**Crystals of space group Cm compared by Young's modulus, mean nearest-neighbour distance and bulk modulus**

The following table collects calculated Young's modulus, mean nearest-neighbour distance and bulk modulus for 13 crystals of space group Cm. We obtain them with MACE-MPA-0 in MACE.

| crystal | Young's modulus (GPa) | mean nearest-neighbour distance (Å) | bulk modulus (GPa) |
|---|---|---|---|
| MgZrS3 | 45.12 | 2.498 | 19.25 |
| Si8GeSn2Pb | 77.29 | 2.444 | 68.14 |
| Al4As3P | 97.54 | 2.428 | 87.69 |
| NiPd2Ir5Si8 | 218.42 | 2.387 | 183.82 |
| CdPb3Te2Se2 | 41.35 | 3.050 | 38.82 |
| AlInB4N6 | 338.79 | 1.640 | 245.16 |
| La4Te3SO4 | 55.65 | 2.475 | 72.97 |
| Hf2Al3Cu | 160.70 | 2.591 | 121.40 |
| WMo2Si5Ge | 425.67 | 2.599 | 249.48 |
| YAl3P3N | 66.26 | 2.188 | 83.53 |
| Zn4CdO5 | 94.26 | 2.022 | 117.07 |
| Al5Ni2Pt2Ir | 170.60 | 2.511 | 152.48 |
| MgZn2CdS4 | 61.91 | 2.401 | 60.96 |

In most cases, a crystal with a higher Young's modulus also shows a higher bulk modulus. MgZrS3 runs against this tendency: its Young's modulus is higher than that of CdPb3Te2Se2 (45.12 GPa against 41.35 GPa), yet its bulk modulus is lower (19.25 GPa against 38.82 GPa). Splitting the table, we find a mean Young's modulus of 240.46 GPa for the 3 crystals that contain silicon and of 113.22 GPa for all others. The lowest Young's modulus belongs to CdPb3Te2Se2 (41.35 GPa), the highest Young's modulus to WMo2Si5Ge (425.67 GPa).